For 9 crystals of four elements, we calculated the density of states near the Fermi level and net spin moment per atom with WC, using SIESTA. The results are collected in the table that follows. These calculations start from structures that had already been relaxed, using r2SCAN rather than the method applied here.

<table>
<tr><th>crystal</th><th>structure</th><th>DOS within 0.2 eV of the Fermi level (states/eV per atom)</th><th>net moment per atom (μB)</th></tr>
<tr><td>MnFeNiPt</td><td>P4mm</td><td>1.266</td><td>2.0</td></tr>
<tr><td>V3Pd3Pt2Ge2</td><td>P3m1</td><td>1.251</td><td>0.6</td></tr>
<tr><td>FeCoNiPt</td><td>P4mm</td><td>1.013</td><td>1.5</td></tr>
<tr><td>TiFeNiPt</td><td>P4mm</td><td>0.852</td><td>0.7</td></tr>
<tr><td>Ti2Nb2Cu5Ag</td><td>P4mm</td><td>0.744</td><td>0.1</td></tr>
<tr><td>La2AlRuO6</td><td>R-3</td><td>0.462</td><td>0.1</td></tr>
<tr><td>Ba2RuSnO6</td><td>P4/mmm</td><td>0.341</td><td>0.2</td></tr>
<tr><td>Ba2NbRuO6</td><td>P4/mmm</td><td>0.331</td><td>0.1</td></tr>
<tr><td>ZrRuPb2O6</td><td>Fm-3m</td><td>0.297</td><td>0.2</td></tr>
</table>

- Of the crystals in the table, 3 contain iron. Their mean net spin moment per atom is 1.4 μB, against 0.2 μB for the others.
- There is a general tendency in the table for a larger net spin moment per atom to go along with a higher density of states near the Fermi level.
- The tendency does not hold everywhere. Compared with Ti2Nb2Cu5Ag, ZrRuPb2O6 has a larger net spin moment per atom (0.2 μB against 0.1 μB) but a lower density of states near the Fermi level (0.297 states/eV per atom against 0.744 states/eV per atom).